For 10 crystals that contain zinc, we calculated the formation energies with PBEsol, running VASP. Here is what came out. Unlike the other columns, the mean atomic mass comes straight from the formula rather than from the calculations.

```
crystal	formation energy (eV/atom)	mean atomic mass (u)
ScZnAu6 (C2/m)	-0.32	161.52
ErZnPb (half-Heusler)	-0.36	146.61
ZnAu2GeTe4 (I-4)	-0.09	130.29
Zn2HgTe3 (P3m1)	-0.29	119.02
Zn4PbTe4Se (R3m)	-0.35	105.81
Zn4CdTe5 (R3m)	-0.38	101.19
ZnAl4As4S (R3m)	-0.50	50.51
Zn2AlAgO4 (I-42m)	-1.66	41.20
KLiZnS2 (I-4m2)	-1.15	35.11
Mg5Zn3O8 (R3m)	-2.28	27.85
```

On the whole, the formation energy follows the mean atomic mass upward, although some crystals may not fit the trend. ScZnAu6 and ZnAu2GeTe4 go against this. The mean atomic mass of ScZnAu6 is higher (161.52 u versus 130.29 u), but its formation energy, -0.32 eV/atom, is lower than the -0.09 eV/atom of ZnAu2GeTe4.

The mean formation energy is -0.28 eV/atom among the 4 crystals that contain tellurium and -1.04 eV/atom among those that don't. The formation energy ranges from -2.28 eV/atom for Mg5Zn3O8 up to -0.09 eV/atom for ZnAu2GeTe4.